In this example we computed the band gap, effective hole mass and density of 7 crystals of space group I4/mmm that contain oxygen. Every calculation used PBE and was run in Quantum ESPRESSO 7.5.

<table>
<tr><th>crystal</th><th>band gap (eV)</th><th>hole mass (mₑ)</th><th>density (g/cm³)</th></tr>
<tr><td>Sr4P2O</td><td>1.2</td><td>0.626</td><td>3.8</td></tr>
<tr><td>SiPb2O4</td><td>1.3</td><td>0.890</td><td>9.0</td></tr>
<tr><td>Sr3Ti2O7</td><td>1.9</td><td>1.436</td><td>4.9</td></tr>
<tr><td>Sr2TiO4</td><td>2.0</td><td>1.519</td><td>4.9</td></tr>
<tr><td>Li2MgTa2O7</td><td>2.2</td><td>1.967</td><td>6.0</td></tr>
<tr><td>Sr3Hf2O7</td><td>3.7</td><td>1.436</td><td>6.7</td></tr>
<tr><td>La2MgO4</td><td>2.5</td><td>1.864</td><td>6.3</td></tr>
</table>

Looking down the effective hole mass column, we found the largest value for Li2MgTa2O7 (1.967 mₑ) and the smallest for Sr4P2O (0.626 mₑ). The effective hole mass and the band gap tended to move together. Crystals whose effective hole mass was larger mostly had a band gap that was larger. The trend did not hold for every pair. Li2MgTa2O7 had the larger effective hole mass (1.967 mₑ against 1.436 mₑ), yet its band gap (2.2 eV) was smaller than that of Sr3Hf2O7 (3.7 eV). With PBE, calculated band gaps usually come out smaller than measured ones. It is common for PBE to give slightly larger volumes than measurement does, and so slightly lower densities.